**Crystals of space group P-6m2 and their calculated Poisson's ratio, elastic constant C13 and transverse speed of sound**

The table below lists 10 crystals of space group P-6m2 with their Poisson's ratio, elastic constant C13 and transverse speed of sound. All of these values come from PET-OMat-S calculations run in UPET 0.3.1.

\begin{tabular}{lrrr}
\hline
crystal & Poisson's ratio & C13 (GPa) & transverse speed of sound (km/s) \\
\hline
Mn3Pd & -0.220 & -22.0 & 2.99 \\
Ti3SeS2 & 0.205 & 78.7 & 4.28 \\
ZrTa4N5 & 0.235 & 149.1 & 3.88 \\
Cr4GaTlC2 & 0.240 & 78.3 & 3.09 \\
HfCrN2 & 0.273 & 192.7 & 3.76 \\
TaW2N3 & 0.311 & 240.7 & 3.09 \\
CoCuPt2 & 0.320 & 127.0 & 2.29 \\
In3Ni6CuAg2 & 0.352 & 84.4 & 2.06 \\
CoNi4Pd5 & 0.353 & 126.2 & 2.37 \\
GaAg6Sn & 0.434 & 62.0 & 1.05 \\
\hline
\end{tabular}

Of all the crystals here, GaAg6Sn has the highest Poisson's ratio, at 0.434, and Mn3Pd has the lowest, at -0.220. As a rough pattern, crystals with a higher transverse speed of sound tend to have a lower Poisson's ratio, though not every pair follows it. HfCrN2 and Mn3Pd go against the trend. HfCrN2 has the higher transverse speed of sound of the two (3.76 km/s versus 2.99 km/s), but its Poisson's ratio of 0.273 is higher than the -0.220 we get for Mn3Pd.